The table lists the maximum shift of a host atom and defect formation energy of 12 arsenic vacancies in crystals that contain arsenic, calculated with r2SCAN in VASP 6.6.1.

```
crystal	crystal structure	defect	max. shift of a host atom (Å)	defect formation energy (eV)
GaIn2As3	P3m1	As vacancy (next to 3 Ga and 1 In), cell of 23 atoms	0.8	2.9
AlGaIn2As4	R3m	As vacancy (next to 3 Al and 1 Ga), cell of 31 atoms	0.7	4.1
AlIn7Sb2As6	Pm	As vacancy (site 6 of 6), cell of 31 atoms	0.7	2.6
Ga5InAs6	Cm	As vacancy (site 4 of 6), cell of 23 atoms	0.5	3.5
Al7GaSb4As4	Cm	As vacancy (site 2 of 4), cell of 31 atoms	0.5	3.8
Al6SbAs5	P3m1	As vacancy (site 2 of 5), cell of 47 atoms	0.4	4.3
Al2AsP	P3m1	As vacancy (site 2 of 3), cell of 47 atoms	0.4	4.4
ZnGeAs2	I-42d	As vacancy, cell of 31 atoms	0.4	2.2
CaMg2As2	P-3m1	As vacancy, cell of 29 atoms	0.2	4.4
TaAs2	C2/m	As vacancy (5-fold site), cell of 35 atoms	0.2	3.0
KHgAs	P6_3/mmc	As vacancy, cell of 23 atoms	0.1	1.5
BaAgAs	P6_3/mmc	As vacancy, cell of 23 atoms	0.0	3.5
```

Among the crystals, 5 contain aluminium. Their mean defect formation energy is 3.8 eV, that of the others 3.0 eV. The values of defect formation energy and maximum shift of a host atom in the table appear unrelated. The defects carry no charge, and their energies assume exchange of atoms with the pure elements.